# Calculated surface energy and mean nearest-neighbour distance for a set of films that contain copper

The table lists the surface energy and mean nearest-neighbour distance of 18 films that contain copper, calculated at the PBE level with GPAW.

<table>
<tr><th>crystal</th><th>crystal structure</th><th>film</th><th>surface energy (J/m²)</th><th>mean nearest-neighbour distance (Å)</th></tr>
<tr><td>BaGaCu2(11-20)</td><td>R-3m</td><td>4.3 Å</td><td>0.718</td><td>2.684</td></tr>
<tr><td>TlCu2Te2(101)</td><td>I4/mmm</td><td>7.8 Å</td><td>0.175</td><td>2.680</td></tr>
<tr><td>Cu3Sn(100)</td><td>Pmmn</td><td>8.7 Å</td><td>0.860</td><td>2.643</td></tr>
<tr><td>CuAgF4(001)</td><td>P2_1/c</td><td>5.7 Å</td><td>0.107</td><td>1.903</td></tr>
<tr><td>CuPtSn2(010)</td><td>Pnnm</td><td>10.7 Å</td><td>0.832</td><td>2.677</td></tr>
<tr><td>Cu2O(111)</td><td>Pn-3m</td><td>10.0 Å</td><td>0.739</td><td>1.869</td></tr>
<tr><td>InCuSeS(010)</td><td>Cc</td><td>8.1 Å</td><td>0.340</td><td>2.364</td></tr>
<tr><td>CuBiTeO(100)</td><td>P4/nmm</td><td>8.1 Å</td><td>0.252</td><td>2.351</td></tr>
<tr><td>NiCu4Ag(010)</td><td>Cm</td><td>7.4 Å</td><td>1.386</td><td>2.516</td></tr>
<tr><td>Al6CuPt2(10-10)</td><td>P-3m1</td><td>3.6 Å</td><td>1.470</td><td>2.448</td></tr>
<tr><td>CuCl(10-10)</td><td>wurtzite</td><td>6.6 Å</td><td>0.029</td><td>2.271</td></tr>
<tr><td>CoCuAs4(110)</td><td>P-1</td><td>5.8 Å</td><td>0.484</td><td>2.317</td></tr>
<tr><td>Ni2Cu5(100)</td><td>C2/m</td><td>4.0 Å</td><td>1.865</td><td>2.436</td></tr>
<tr><td>CuAuSn8(010)</td><td>C222</td><td>17.7 Å</td><td>0.327</td><td>2.788</td></tr>
<tr><td>ZnCu(110)</td><td>CsCl type</td><td>8.4 Å</td><td>1.102</td><td>2.581</td></tr>
<tr><td>TiCu(100)</td><td>P4/nmm</td><td>7.8 Å</td><td>2.007</td><td>2.582</td></tr>
<tr><td>AlCu3(111)</td><td>Cu3Au type</td><td>6.4 Å</td><td>1.262</td><td>2.593</td></tr>
<tr><td>AlCu(11-20)</td><td>R-3m</td><td>7.0 Å</td><td>1.073</td><td>2.562</td></tr>
</table>

The highest surface energy in the table, 2.007 J/m², belongs to TiCu(100), and the lowest, 0.029 J/m², to CuCl(10-10). A comparison of the surface energy with the mean nearest-neighbour distance yields no discernible pattern across this set.